Formation energy and Drude plasma energy of crystals that contain nitrogen: calculated values

Scope: 7 crystals that contain nitrogen. Quantities: formation energy and Drude plasma energy. Method: r2SCAN, run in VASP.

```
crystal	formation energy (eV/atom)	Drude plasma energy (eV)
Ca2N (R-3m)	-0.911	2.802
Ti2VCN2 (P3m1)	-1.476	5.083
ZrHf2TiN2 (Amm2)	-1.407	3.830
Ba2N (R-3m)	-0.626	2.133
TiTaNbN3 (I4mm)	-1.390	8.802
ZrTi2WN2 (Amm2)	-1.112	3.661
ZrHf2CN2 (Imm2)	-1.770	7.012
```

The formation energy and the Drude plasma energy tend to move in opposite directions. Where the formation energy is higher, the Drude plasma energy is mostly lower. One exception is TiTaNbN3 against Ti2VCN2: TiTaNbN3 has the higher formation energy (-1.390 eV/atom against -1.476 eV/atom), yet its Drude plasma energy is higher (8.802 eV against 5.083 eV). ZrHf2TiN2 and TiTaNbN3 have nearly the same formation energy (-1.407 eV/atom and -1.390 eV/atom) but clearly different Drude plasma energies (3.830 eV and 8.802 eV).